For this comparison I took 10 crystals of space group Pmm2 that contain tin and calculated their lattice parameter a and density with GFN1-xTB, using tblite. The mean atomic mass is not a result of the calculations. I read it off the formula.

\begin{tabular}{lrrr}
\hline
crystal & mean atomic mass (u) & a (Å) & density (g/cm³) \\
\hline
Si5Ge6Sn & 57.91 & 4.07 & 4.043 \\
Si4Ge3Sn & 56.12 & 4.09 & 3.887 \\
SiGeSn & 73.14 & 4.13 & 4.674 \\
Si5Ge2Sn5 & 73.27 & 4.19 & 4.598 \\
Ge11Sn5 & 87.03 & 4.24 & 5.436 \\
SiGeSn2 & 84.53 & 4.25 & 5.081 \\
Ge5Sn3 & 89.91 & 4.26 & 5.509 \\
GeSn & 95.67 & 4.29 & 5.606 \\
Si3Sn4Pb & 95.79 & 4.32 & 5.369 \\
Ge5Sn7 & 99.51 & 4.37 & 5.655 \\
\hline
\end{tabular}

If I sort the table by density, Ge5Sn7 comes out on top at 5.655 g/cm³ and Si4Ge3Sn at the bottom at 3.887 g/cm³. The density and the mean atomic mass largely move in step: the higher the one, the higher the other, as a rule. The tendency does not hold for Ge5Sn3 compared with Si3Sn4Pb. Although the density of Ge5Sn3 is higher (5.509 g/cm³ against 5.369 g/cm³), its mean atomic mass, 89.91 u, is lower than the 95.79 u of Si3Sn4Pb. Density follows directly from two numbers: the mean atomic mass divided by the volume per atom. With the mass in u and the volume in Å³, multiplying by 1.6605 gives the density in g/cm³.